## Values of band gaps across crystals that contain indium

The table below holds the band gaps of 13 crystals that contain indium, obtained from HSE03 calculations performed in VASP. All structures had been relaxed with PBE prior to these calculations. Mean atomic masses follow from the composition and are not outputs of the calculations.

```
crystal             mean atomic mass (u)  band gap (eV)
CsInCl3 (P6_3/mmc)                 70.82          0.000
In4SbAs2P (P-42m)                  95.23          0.000
InAuSb2 (P3m1)                    138.83          0.000
InAs (zinc blende)                 94.87          0.000
In4As3P (P-43m)                    89.38          0.277
Ga3InAs4 (P-43m)                   77.96          0.471
InP2N3 (Cm)                        36.46          1.179
AlIn3P4 (P3m1)                     61.92          1.557
Al3InAs4 (P-43m)                   61.93          1.777
AlIn3O6 (R3)                       46.74          2.901
InPS4 (I-4)                        45.67          3.224
ScIn3O6 (R3)                       48.54          3.265
ScAlIn2O6 (R3)                     39.76          3.851
```

In most cases, the mean atomic mass is lower where the band gap is larger. The trend does not hold for ScIn3O6 and InP2N3. Although the band gap of ScIn3O6 is larger (3.265 eV versus 1.179 eV), its mean atomic mass, 48.54 u, is higher than that of InP2N3, 36.46 u. The 3 crystals that contain oxygen have a mean band gap of 3.339 eV, the others one of 0.849 eV.